# Computed mean nearest-neighbour distance, band gap and density of crystals that contain sulfur

I ran PBEsol calculations in VASP for 8 crystals that contain sulfur, and the table gives the resulting mean nearest-neighbour distance, band gap and density. Unlike the other columns, the mean atomic mass is taken from the formula rather than from any calculation.

```
crystal            mean atomic mass (u)  mean nearest-neighbour distance (Å)  band gap (eV)  density (g/cm³)
Sn3Te2S (P-3m1)                     107                               3.0176          0.000              6.3
CdHg3S4 (Pm-3m)                     105                               2.7256          0.000              8.6
Ca8Bi4SO (Cmmm)                      86                               2.7087          0.785              5.1
Hg6Te2Se3S (P3m1)                   144                               2.6623          0.000              7.9
Mg2ZnGe3S6 (P2/m)                    44                               2.6020          0.000              4.0
NaTaS3 (R3c)                         60                               2.4071          0.812              4.8
Ta2S5 (Pmm2)                         75                               2.3360          0.000              5.6
NbCuS3 (C2/m)                        51                               2.2184          0.000              4.3
```

The mean atomic mass and the density broadly rise together. Crystals with a higher mean atomic mass mostly also have a higher density. One departure from the trend: Sn3Te2S has a higher mean atomic mass than CdHg3S4 (107 u versus 105 u), while its density is lower (6.3 g/cm³ versus 8.6 g/cm³).

For Sn3Te2S, the higher mean atomic mass is outweighed by a larger volume per atom, 28.39 Å³ as opposed to 20.25 Å³ for CdHg3S4. As density is mean atomic mass over volume per atom, this accounts for Sn3Te2S being the less dense crystal. With mean atomic masses of 107 u and 105 u, Sn3Te2S and CdHg3S4 hardly differ in this respect, whereas their densities of 6.3 g/cm³ and 8.6 g/cm³ do.